# Calculated density of states near the Fermi level, maximum atomic spin moment and maximum shift of a host atom for oxygen interstitials

Here, 7 oxygen interstitials are listed with their density of states near the Fermi level, maximum atomic spin moment and maximum shift of a host atom. Each value was computed with PBE in the unnamed plane-wave code.

<table>
<tr><th>crystal</th><th>crystal structure</th><th>defect</th><th>DOS within 0.4 eV of the Fermi level (states/eV per atom)</th><th>max. spin moment of an atom (μB)</th><th>max. shift of a host atom (Å)</th></tr>
<tr><td>IrMo3O8</td><td>R-3</td><td>O interstitial, cell of 25 atoms</td><td>0.425</td><td>0.9</td><td>0.9</td></tr>
<tr><td>CrMoCN</td><td>Pmm2</td><td>O interstitial, cell of 33 atoms</td><td>0.454</td><td>0.1</td><td>0.6</td></tr>
<tr><td>Fe4Co</td><td>I4/m</td><td>O interstitial, cell of 26 atoms</td><td>0.776</td><td>2.7</td><td>0.4</td></tr>
<tr><td>Co3W</td><td>P6_3/mmc</td><td>O interstitial, cell of 25 atoms</td><td>0.855</td><td>0.5</td><td>0.3</td></tr>
<tr><td>HfFe2</td><td>cubic Laves</td><td>O interstitial, cell of 25 atoms</td><td>0.830</td><td>2.0</td><td>0.3</td></tr>
<tr><td>Fe3Ni2</td><td>C2/m</td><td>O interstitial, cell of 31 atoms</td><td>0.936</td><td>2.7</td><td>0.2</td></tr>
<tr><td>Fe</td><td>I4/mmm</td><td>O interstitial, cell of 33 atoms</td><td>1.261</td><td>1.7</td><td>0.1</td></tr>
</table>

The maximum shift of a host atom ranges from 0.1 Å for the O interstitial in Fe to 0.9 Å for the O interstitial in IrMo3O8. The columns for density of states near the Fermi level and maximum shift of a host atom show a trend. The maximum shift of a host atom mostly decreases as the density of states near the Fermi level increases. A mean maximum shift of a host atom of 0.2 Å is found for the 4 crystals that contain iron. The remaining crystals give a mean of 0.6 Å.